For this exercise, 6 crystals of space group R3m that contain sulfur were calculated with r2SCAN in the unnamed plane-wave code, and the table gives their band gap and maximum atomic spin moment. These calculations start from structures that had already been relaxed with PBEsol. Unlike the other columns, the mean atomic mass comes straight from the formula and not from the calculations.

| crystal | band gap (eV) | mean atomic mass (u) | max. spin moment of an atom (μB) |
|---|---|---|---|
| MnZnSeS | 0.168 | 57.84 | 4.3 |
| MnCoSeS | 0.000 | 56.23 | 3.9 |
| MnHgSeS | 0.000 | 91.64 | 2.9 |
| CrCdSeS | 0.000 | 68.86 | 3.2 |
| MgMnSeS | 1.032 | 47.57 | 4.4 |
| MnCdSeS | 0.412 | 69.59 | 4.3 |

Crystals with a larger band gap mostly have a larger maximum atomic spin moment as well. In the series MnZnSeS 0.168 eV, MnCdSeS 0.412 eV, MnHgSeS 0.000 eV, only one element changes, but the band gap neither rises nor falls all the way.